Crystals of space group P3m1 that contain selenium: calculated lattice parameter a, minimum direct gap and density

For 14 crystals of space group P3m1 that contain selenium, the lattice parameter a, minimum direct gap and density were calculated with rev-vdW-DF2 using Quantum ESPRESSO, and the values are given below. It should be kept in mind that the mean atomic mass is given by the formula alone.

```
crystal,a (Å),minimum direct gap (eV),mean atomic mass (u),density (g/cm³)
Ga8Se5S3,3.7192,0.92,66,4.594
WMo2Se2S4,3.2155,0.95,74,6.518
Hf4Se7S,3.7320,1.23,108,7.257
ZrSeS,3.7113,1.20,67,4.690
TiSn3Se5S3,3.7308,0.37,75,5.119
ScGeBi3Se7,4.0641,0.62,108,6.663
ZrSnSe2S2,3.7432,0.85,72,4.913
Pt2SeS3,3.6067,0.81,94,7.865
Hf2Se3S,3.7032,1.19,104,7.165
Hf5Se7S3,3.6998,1.14,103,7.073
HfSnSeS3,3.6844,1.41,79,5.603
Sn5Se7S3,3.8142,0.79,83,5.413
HfPtSe2S2,3.6605,1.04,99,7.542
Mo2TeSe2S,3.3276,0.73,85,6.733
```

Crystals with a higher mean atomic mass tend to have a higher density as well. An exception is found in ScGeBi3Se7 and Pt2SeS3: the mean atomic mass of ScGeBi3Se7 is higher (108 u against 94 u), yet its density is lower (6.663 g/cm³ against 7.865 g/cm³). Although the atoms of ScGeBi3Se7 are heavier on average, its density is lower than that of Pt2SeS3. The reason is that more room is taken up per atom in ScGeBi3Se7, 26.9 Å³ compared with 19.9 Å³, and density is given by the mean atomic mass over the volume per atom. For WMo2Se2S4 and TiSn3Se5S3, the mean atomic masses of 74 u and 75 u are close, whereas the densities, 6.518 g/cm³ and 5.119 g/cm³, are not.